### Crystals that contain molybdenum compared by volume per atom and density of states near the Fermi level

Here we collect calculated values of the volume per atom and density of states near the Fermi level for 9 crystals that contain molybdenum. Every value comes from PBEsol calculations run in VASP.

```
crystal     structure  volume per atom (Å³)  DOS within 0.2 eV of the Fermi level (states/eV per atom)
MoSb2            Pnnm                  23.0                                                       0.80
Rb2HgMoF6       Fm-3m                  22.1                                                       0.76
TaWMo            I4mm                  16.1                                                       0.38
TaW4Mo3          Cmmm                  15.8                                                       0.46
WMo4As4P           Cm                  15.5                                                       0.44
TiMo           P2_1/m                  15.5                                                       1.14
CuRuWMo          Pmm2                  14.0                                                       0.75
CuMo             R-3m                  13.7                                                       0.72
NbAl2Ni4Mo     P4/mmm                  12.7                                                       0.60
```

For the volume per atom, the extremes are MoSb2 (23.0 Å³) and NbAl2Ni4Mo (12.7 Å³), the former being the largest and the latter the smallest. Knowing the volume per atom of a crystal here tells us little about its density of states near the Fermi level. The volume per atom hardly separates TaW4Mo3 (15.8 Å³) from TiMo (15.5 Å³). The density of states near the Fermi level, by contrast, does: 0.46 states/eV per atom against 1.14 states/eV per atom.